Calculated with PBE in GPAW, the change in volume per atom and substitution energy of 15 indium-doped crystals are listed here.

| crystal | crystal structure | defect | change in volume (%) | substitution energy (eV) |
|---|---|---|---|---|
| MgZnSe2 | P-4m2 | In-doped, cell of 32 atoms | 2.050 | 2.41 |
| NiSi2 | fluorite | In-doped, cell of 24 atoms | 2.820 | 0.99 |
| Ge2SnTe3 | Cm | In-doped, cell of 24 atoms | -1.443 | 0.11 |
| Si5Ge3C2 | R3m | In-doped, cell of 30 atoms | 1.324 | -1.21 |
| SiGe2Sn | P3m1 | In-doped, cell of 36 atoms | 1.340 | 0.04 |
| ZnCd3Te2Se2 | P3m1 | In-doped, cell of 32 atoms | 0.893 | 0.71 |
| SiGe3 | P3m1 | In-doped, cell of 32 atoms | 1.517 | 0.84 |
| ZnBeSe2 | I-42d | In-doped, cell of 32 atoms | 2.642 | 1.69 |
| Si4Ge | Cm | In-doped, cell of 30 atoms | 1.468 | 1.17 |
| Si3Ge | R3m | In-doped, +1.5% biaxial strain in the (0001) plane, cell of 28 atoms | 1.327 | 1.06 |
| Si3Ge2 | R-3m | In-doped, cell of 30 atoms | 1.426 | 0.91 |
| ZnTe | zinc blende | In-doped, cell of 32 atoms | 2.592 | 1.22 |
| KZnP | P6_3/mmc | In-doped, −1% biaxial strain in the (0001) plane, cell of 24 atoms | 1.695 | 1.41 |
| Zn6TeS5 | Cm | In-doped, cell of 24 atoms | 3.709 | 1.32 |
| SiGe5 | Cm | In-doped, +1.5% biaxial strain in the (11-20) plane, cell of 24 atoms | 1.158 | 0.52 |

In-doped MgZnSe2 has the highest substitution energy in the table, 2.41 eV. The lowest belongs to In-doped Si5Ge3C2, with -1.21 eV. Where the change in volume per atom is larger, the substitution energy is mostly higher too. The tendency fails for In-doped NiSi2 and In-doped KZnP: change in volume per atom 2.820 % against 1.695 %, substitution energy 0.99 eV against 1.41 eV. The crystal with the larger change in volume per atom, In-doped NiSi2, has the lower substitution energy.